**Outward shift of the neighbours, density of states near the Fermi level and maximum shift of a host atom of point defects in crystals that contain molybdenum**

We ran PBE in the unnamed plane-wave code on 10 point defects in crystals that contain molybdenum. What came out is the outward shift of the neighbours, density of states near the Fermi level and maximum shift of a host atom you see in the table.

| crystal | crystal structure | defect | mean outward shift of neighbours (Å) | DOS within 0.4 eV of the Fermi level (states/eV per atom) | max. shift of a host atom (Å) |
|---|---|---|---|---|---|
| TaMoN2 | P-3m1 | Ta-on-Mo antisite (site 1 of 2), cell of 32 atoms | 0.0 | 0.409 | 0.0 |
| WMo | Cmmm | W vacancy, cell of 31 atoms | 0.0 | 0.561 | 0.0 |
| Mo | bcc | Mo vacancy, cell of 31 atoms | 0.0 | 0.647 | 0.0 |
| NbWMo2 | Cmm2 | Mo vacancy (14-fold site), cell of 35 atoms | 0.0 | 0.653 | 0.0 |
| MoTe2 | – | Te vacancy (site 2 of 2), sheet, cell of 35 atoms | 0.1 | 0.319 | 0.1 |
| W2MoN3 | P3m1 | N vacancy (site 5 of 6), cell of 47 atoms | -0.1 | 0.689 | 0.1 |
| TaW2Mo2N5 | P3m1 | Mo vacancy (site 2 of 2), cell of 39 atoms | 0.0 | 0.430 | 0.2 |
| TaMoC2 | P-6m2 | Mo vacancy, cell of 35 atoms | 0.2 | 0.462 | 0.2 |
| TaMoSe4 | – | Mo vacancy, sheet, cell of 35 atoms | 0.0 | 0.521 | 0.2 |
| ReMoO6 | P4mm | O vacancy (next to 1 Mo and 1 Re), cell of 31 atoms | 0.2 | 0.220 | 0.3 |

- Now compare the density of states near the Fermi level with the outward shift of the neighbours. A higher density of states near the Fermi level mostly comes with a smaller outward shift of the neighbours.
- But look at the Mo vacancy in TaMoC2 and the Ta-on-Mo antisite in TaMoN2. The Mo vacancy in TaMoC2 has the higher density of states near the Fermi level, 0.462 states/eV per atom against 0.409 states/eV per atom. Yet its outward shift of the neighbours is larger: 0.2 Å against 0.0 Å.
- The density of states near the Fermi level runs from 0.220 states/eV per atom for the O vacancy in ReMoO6 up to 0.689 states/eV per atom for the N vacancy in W2MoN3.
- There are 4 crystals here that contain tungsten. On average their density of states near the Fermi level is 0.583 states/eV per atom, against 0.430 states/eV per atom for the remaining ones.